Here I collect 14 crystals that contain oxygen together with their maximum zone-centre phonon frequency without LO shift and bulk modulus. All values come from my own PET-OMAD-S+D3(BJ) calculations in UPET. I should add that calculations of this kind cannot show whether every crystal here can be made. Some exist only on paper.

| crystal | max. phonon at Γ, no LO shift (cm⁻¹) | bulk modulus (GPa) |
|---|---|---|
| InAgW2O8 (P2) | 866.4 | 138.14 |
| NaInW2O8 (P2) | 903.9 | 119.64 |
| Si2GePbO8 (Pm) | 880.3 | 219.97 |
| HfSi2GeO8 (Pm) | 899.2 | 260.93 |
| Li2NbBiO6 (R3) | 714.0 | 78.35 |
| Li2BiAsO6 (R3) | 640.0 | 82.15 |
| Li2BiPO6 (R3) | 717.4 | 84.23 |
| CaTiO3 (cubic perovskite) | 600.5 | 190.08 |
| CrTeO6 (Pm) | 1052.8 | 39.19 |
| Ta3SbO10 (Pm) | 902.1 | 203.53 |
| WMoO4 (Cm) | 697.7 | 102.48 |
| LiInW2O8 (P2) | 902.5 | 117.04 |
| AlInO3 (R3m) | 654.6 | 198.59 |
| BaTiO3 (cubic perovskite) | 467.1 | 177.99 |

A plot of bulk modulus against maximum zone-centre phonon frequency without LO shift for these crystals would show no clear trend. A near match in maximum zone-centre phonon frequency without LO shift, 899.2 cm⁻¹ for HfSi2GeO8 and 902.5 cm⁻¹ for LiInW2O8, does not carry over to the bulk modulus, which is 260.93 GPa and 117.04 GPa. I find the highest bulk modulus for HfSi2GeO8, at 260.93 GPa, and the lowest for CrTeO6, at 39.19 GPa.